The table lists the minimum direct gap, ionisation energy and electron affinity of 12 films that contain aluminium, calculated with HSE06@PBE in GPAW 26.7.0. Before these calculations, the structures were relaxed with PBE.

```
crystal              crystal structure                    film  minimum direct gap (eV)  ionisation energy (eV)  electron affinity (eV)
Al4Ga6Bi5Sb5(11-20)                  –  9 Å, Bi at the surface                      1.3                    4.48                    3.47
InAlSb2(11-20)                     R3m                   4.5 Å                      1.9                    5.29                    3.53
Al2SbAs(11-20)                     R3m                  10.6 Å                      1.6                    5.29                    4.19
AlGa2SbPN(010)                       –  7 Å, Sb at the surface                      2.2                    5.56                    3.39
Al2GaAs3(100)                     Imm2                   6.1 Å                      1.4                    5.66                    4.70
Al4As3P(010)                        Cm                   8.0 Å                      2.2                    5.87                    3.96
AlBN2(010)                          Cm                   5.3 Å                      3.3                    5.89                    2.76
AlGa2P3(100)                      Imm2                  11.7 Å                      2.3                    5.93                    3.98
Al3AsP2(100)                    Pmn2_1                   7.9 Å                      2.3                    6.10                    4.01
AlBiO3(11-20)                      R3c                   5.4 Å                      3.7                    6.14                    2.43
GaAl3N4(010)                        Cm                   6.3 Å                      3.7                    6.75                    3.02
AlGaO3(0001)                       R-3                   8.9 Å                      5.2                    7.88                    2.65
```

No crystal here exceeds Al2GaAs3(100) in electron affinity, and none falls below AlBiO3(11-20). The minimum direct gap and the electron affinity mostly move in opposite directions: crystals with a larger minimum direct gap usually show a smaller electron affinity. Al3AsP2(100) and Al4Ga6Bi5Sb5(11-20) go against this tendency: Al3AsP2(100) has the larger minimum direct gap of the two (2.3 eV against 1.3 eV), yet its electron affinity, 4.01 eV, is larger than that of Al4Ga6Bi5Sb5(11-20), 3.47 eV.